**Yttrium vacancies: defect formation energy and outward shift of the neighbours**

MACE calculations at the MACE-MPA-0 level were carried out for 19 yttrium vacancies, and the resulting defect formation energy and outward shift of the neighbours are tabulated below.

| crystal | crystal structure | defect | defect formation energy (eV) | mean outward shift of neighbours (Å) |
|---|---|---|---|---|
| LiYGa4 | P-6m2 | Y vacancy, cell of 35 atoms | 2.543 | -0.097 |
| Y4TeSe2 | R-3m | Y vacancy (6-fold site), cell of 27 atoms | 1.025 | -0.066 |
| YPdSb | half-Heusler | Y vacancy, cell of 23 atoms | 3.960 | -0.063 |
| YTaW4 | F-43m | Y vacancy, cell of 23 atoms | 4.147 | -0.053 |
| YCo3B2 | P6/mmm | Y vacancy, cell of 35 atoms | 3.061 | -0.021 |
| YSc | WC type | Y vacancy, −2.4% biaxial strain in the (0001) plane, cell of 35 atoms | 1.418 | -0.019 |
| YNi2Si2 | I4/mmm | Y vacancy, cell of 24 atoms | 4.421 | -0.006 |
| YB2 | P6/mmm | Y vacancy, cell of 23 atoms | 3.707 | 0.001 |
| YBe2BrN2 | P-6m2 | Y vacancy, cell of 23 atoms | 2.514 | 0.027 |
| YAl2N3 | P-3m1 | Y vacancy, cell of 23 atoms | 5.170 | 0.061 |
| Y2ScInN4 | I4/mmm | Y vacancy, cell of 31 atoms | 7.662 | 0.086 |
| YSc4N5 | I4/mmm | Y vacancy, cell of 49 atoms | 7.105 | 0.101 |
| YIn2N3 | P-3m1 | Y vacancy, cell of 23 atoms | 6.382 | 0.119 |
| YScO3 | C2/m | Y vacancy, cell of 29 atoms | 11.828 | 0.155 |
| Y2BiO2 | I4/mmm | Y vacancy, −0.75% biaxial strain in the (001) plane, cell of 24 atoms | 6.129 | 0.216 |
| Y3ZnTlP4 | P-43m | Y vacancy, cell of 35 atoms | 4.736 | 0.227 |
| LaYAl2O6 | Imm2 | Y vacancy, cell of 39 atoms | 11.157 | 0.295 |
| Y4AsClO4 | P2/m | Y vacancy (site 2 of 2), cell of 29 atoms | 5.152 | 0.343 |
| LaYO3 | P3m1 | Y vacancy, cell of 29 atoms | 9.717 | 0.456 |

The largest outward shift of the neighbours in the table is found for the Y vacancy in LaYO3 (0.456 Å), the smallest for the Y vacancy in LiYGa4 (-0.097 Å). Where the defect formation energy is higher, the outward shift of the neighbours is, as a rule, larger too. This tendency is not followed by the Y vacancy in YTaW4 and the Y vacancy in YBe2BrN2. Although the Y vacancy in YTaW4 has the higher defect formation energy (4.147 eV against 2.514 eV), its outward shift of the neighbours is smaller (-0.053 Å against 0.027 Å). The mean outward shift of the neighbours amounts to 0.293 Å among the 5 crystals that contain oxygen and to 0.021 Å among the rest. Although the Y vacancy in YAl2N3 and the Y vacancy in Y4AsClO4 have almost equal defect formation energies, 5.170 eV and 5.152 eV, their outward shifts of the neighbours are clearly different, at 0.061 Å and 0.343 Å. The defects are taken as neutral, and their energies refer to atoms exchanged with the pure elements.